Calculated net spin moment per atom and density of states near the Fermi level of crystals of three elements

For 15 crystals of three elements, the table gives the net spin moment per atom and density of states near the Fermi level. These are calculated values, obtained with PBE in VASP 6.6.1. The mean atomic mass is fixed by the composition, so it is given here without any calculation.

```
crystal	structure	mean atomic mass (u)	net moment per atom (μB)	DOS within 0.2 eV of the Fermi level (states/eV per atom)
Fe2CoPt	Pmmm	91.4	1.91	1.1
Co3NiPt4	Im-3m	127.0	1.02	1.7
Al2Co5Pt	R-3m	68.0	0.87	1.0
AlCo2Cu	P3m1	52.1	0.75	0.9
CoNiSi	half-Heusler	48.6	0.45	1.5
FeNiIr2	P-6m2	124.7	0.39	1.2
K3ErI6	Fm-3m	104.6	0.30	0.9
Hf4Co3Ni	Im-3m	118.7	0.29	0.9
HfMnW	Imma	139.1	0.25	0.7
TiAlAs2	P-4m2	56.2	0.24	0.8
Zn3CuO4	Cm	40.5	0.12	0.4
TiTaNi4	F-43m	77.3	0.10	1.4
Ni3Ru3P4	Pmm2	60.3	0.01	0.5
Nb2CrB2	P4/mbm	51.9	0.00	0.4
SrCr2As2	I4/mmm	68.3	0.00	0.7
```

If we take the 6 crystals that contain nickel, their density of states near the Fermi level averages 1.2 states/eV per atom. For the rest of the table the average is 0.8 states/eV per atom. In most of the table, the net spin moment per atom grows with the density of states near the Fermi level, so that a higher density of states near the Fermi level tends to come with a larger net spin moment per atom. TiTaNi4 and AlCo2Cu go against this. Although TiTaNi4 has the higher density of states near the Fermi level of the two (1.4 states/eV per atom and 0.9 states/eV per atom), its net spin moment per atom of 0.10 μB is smaller than the 0.75 μB of AlCo2Cu. The same kind of exception appears with CoNiSi and Fe2CoPt. Here CoNiSi is the one with the higher density of states near the Fermi level, 1.5 states/eV per atom as opposed to 1.1 states/eV per atom, yet the net spin moment per atom of CoNiSi, 0.45 μB, is smaller than the 1.91 μB found for Fe2CoPt.